Here 6 crystals of space group P3_121 are listed with mean nearest-neighbour distance and minimum direct gap. These values were calculated in the unnamed plane-wave code with r2SCAN.

| crystal | mean nearest-neighbour distance (Å) | minimum direct gap (eV) |
|---|---|---|
| TiO2 | 1.81 | 4.0 |
| Te | 2.83 | 0.6 |
| SiO2 | 1.61 | 6.9 |
| CO2 | 1.39 | 7.2 |
| SnO2 | 1.95 | 2.4 |
| GeO2 | 1.74 | 4.3 |

The mean nearest-neighbour distance ranges from 1.39 Å for CO2 to 2.83 Å for Te. The minimum direct gap and the mean nearest-neighbour distance put the crystals in opposite orders. This holds without exception.